Calculated density of states near the Fermi level and Fermi velocity are given here for 7 crystals that contain indium. The method is PW91, and the program is GPAW. The structures used here come from an earlier relaxation with PBE. The column of mean atomic mass needs no calculation. The formula fixes it.

<table>
<tr><th>crystal</th><th>structure</th><th>DOS within 0.2 eV of the Fermi level (states/eV per atom)</th><th>mean Fermi velocity (×10⁵ m/s)</th><th>mean atomic mass (u)</th></tr>
<tr><td>In2Au</td><td>R3m</td><td>0.44</td><td>10.6</td><td>142</td></tr>
<tr><td>YMgInAu</td><td>F-43m</td><td>0.35</td><td>8.2</td><td>106</td></tr>
<tr><td>AlInNi2</td><td>P4/mmm</td><td>0.44</td><td>7.0</td><td>65</td></tr>
<tr><td>InCuO2</td><td>P4mm</td><td>0.37</td><td>4.9</td><td>53</td></tr>
<tr><td>In2CO</td><td>P3m1</td><td>0.20</td><td>4.0</td><td>64</td></tr>
<tr><td>GaInSbP</td><td>R3m</td><td>0.16</td><td>3.6</td><td>84</td></tr>
<tr><td>In2BiP</td><td>R3m</td><td>0.17</td><td>3.6</td><td>117</td></tr>
</table>

Crystals with a higher Fermi velocity mostly have a higher density of states near the Fermi level as well. The rule has exceptions. One exception is YMgInAu. Its Fermi velocity of 8.2 ×10⁵ m/s exceeds the 7.0 ×10⁵ m/s of AlInNi2. Its density of states near the Fermi level, 0.35 states/eV per atom, is nevertheless lower than the 0.44 states/eV per atom of AlInNi2.